### Crystals that contain oxygen: maximum atomic spin moments

Calculated maximum atomic spin moments are given for 20 crystals that contain oxygen, using r2SCAN as implemented in VASP. All structures had previously been relaxed at the PBE+U level. Mean atomic mass is derived from composition, not from the calculations.

| crystal | structure | mean atomic mass (u) | max. spin moment of an atom (μB) |
|---|---|---|---|
| HfNb2NiO8 | P2 | 45.9 | 1.70 |
| V4Fe2O13 | Fmmm | 27.5 | 3.75 |
| Mn3Fe4AgO12 | C2/m | 34.4 | 3.85 |
| MnFeCoO4 | C2/c | 33.4 | 4.08 |
| CrNiSiO5 | C2/c | 27.3 | 2.30 |
| MgMnFe4O8 | F-43m | 30.8 | 4.27 |
| V2S3O10 | C2/c | 23.9 | 1.88 |
| VTeO4F | C2/c | 37.4 | 1.76 |
| VPb3O4F3 | R3 | 72.1 | 0.00 |
| La8Co4O17 | C2 | 55.8 | 2.49 |
| Mn4CdCo3O12 | Im-3 | 35.0 | 3.48 |
| ZnFe4NiO8 | Imm2 | 34.0 | 4.10 |
| Mg3FeSi2O8 | Pmc2_1 | 22.4 | 3.66 |
| Ba2Co2O5 | Ima2 | 52.5 | 2.58 |
| RbTa2CoO7 | Pmma | 56.2 | 1.79 |
| Rb2Mn2Ag4O5 | P2_1/c | 60.9 | 4.38 |
| Lu2CoSi4O12 | C2/m | 37.5 | 2.73 |
| Li3Mn4CoO8 | C2/m | 26.7 | 4.28 |
| HfTa2CoO8 | P2 | 60.6 | 2.71 |
| NiSO3F | P2_1/c | 26.3 | 1.70 |

- The tabulated values show no consistent link between mean atomic mass and maximum atomic spin moment.
- The mean atomic mass barely separates Li3Mn4CoO8 (26.7 u) from NiSO3F (26.3 u), whereas the maximum atomic spin moment does (4.28 μB versus 1.70 μB).
- Across the set, maximum atomic spin moment spans 0.00 μB (VPb3O4F3) to 4.38 μB (Rb2Mn2Ag4O5).
- Crystals that contain fluorine (3 in total) have a mean maximum atomic spin moment of 1.15 μB, against 3.18 μB for the others.